### Crystals of space group R-3m: density, minimum optical phonon frequency and maximum zone-centre phonon frequency without LO shift

For 8 crystals of space group R-3m, the density, minimum optical phonon frequency and maximum zone-centre phonon frequency without LO shift below were calculated with PET-OMat-S in UPET. The mean atomic mass is not a calculated result. It follows from the formula.

| crystal | mean atomic mass (u) | density (g/cm³) | min. optical phonon at Γ (cm⁻¹) | max. phonon at Γ, no LO shift (cm⁻¹) |
|---|---|---|---|---|
| HgPb3Te4 | 166.6 | 8.18 | 15 | 110.08 |
| CoAgW4 | 150.4 | 15.20 | -62 | 279.13 |
| Hf2C | 123.0 | 12.39 | 126 | 588.27 |
| Cr7W6 | 112.8 | 13.60 | 63 | 358.22 |
| Zr2Nb2MoC5 | 52.4 | 7.37 | 71 | 627.99 |
| LiRhO2 | 35.5 | 6.09 | 145 | 494.29 |
| NaTiO2 | 25.7 | 3.91 | 182 | 534.60 |
| TiNbH4 | 24.1 | 5.26 | 162 | 1326.59 |

Of these, NaTiO2 has the highest minimum optical phonon frequency (182 cm⁻¹) and CoAgW4 the lowest minimum optical phonon frequency (-62 cm⁻¹). Where the minimum optical phonon frequency is higher, the mean atomic mass tends to be lower. An exception: HgPb3Te4 has a higher minimum optical phonon frequency than CoAgW4 (15 cm⁻¹ against -62 cm⁻¹), and still its mean atomic mass of 166.6 u is higher than that of CoAgW4, 150.4 u. A negative sign on a phonon frequency in the table marks it as imaginary. Such a frequency tells us the structure is unstable in this form.